## Calculated distance to the site's neighbours, substitution energy and change in volume per atom of gallium-doped crystals that contain rhodium

The following table reports calculated distance to the site's neighbours, substitution energy and change in volume per atom for 6 gallium-doped crystals that contain rhodium. The calculations were made with PBEsol, and the unnamed code was used throughout.

```
crystal   crystal structure                      defect  mean distance to neighbours (Å)  substitution energy (eV)  change in volume (%)
InRh              CsCl type  Ga-doped, cell of 32 atoms                           2.6770                      -0.3                -1.005
Rh2Sn                  Pnma  Ga-doped, cell of 24 atoms                           2.6675                      -0.2                -1.520
RhSn2                I4/mcm  Ga-doped, cell of 24 atoms                           3.1735                       0.1                -1.221
LaRhSi3                I4mm  Ga-doped, cell of 25 atoms                           2.6249                       0.2                 0.684
ThRh2Si2             I4/mmm  Ga-doped, cell of 25 atoms                           2.4880                       0.8                 0.738
LaRhSi                P2_13  Ga-doped, cell of 24 atoms                           2.4134                       1.0                 0.876
```

The change in volume per atom generally increases with the substitution energy. Where the substitution energy is higher, the change in volume per atom is for the most part larger too. An exception is found in Ga-doped Rh2Sn and Ga-doped InRh. The substitution energy of Ga-doped Rh2Sn is higher (-0.2 eV against -0.3 eV), but its change in volume per atom, at -1.520 %, is smaller than that of Ga-doped InRh, at -1.005 %. Averaged over the 3 crystals that contain silicon, the substitution energy amounts to 0.7 eV. For the others, the average is -0.1 eV.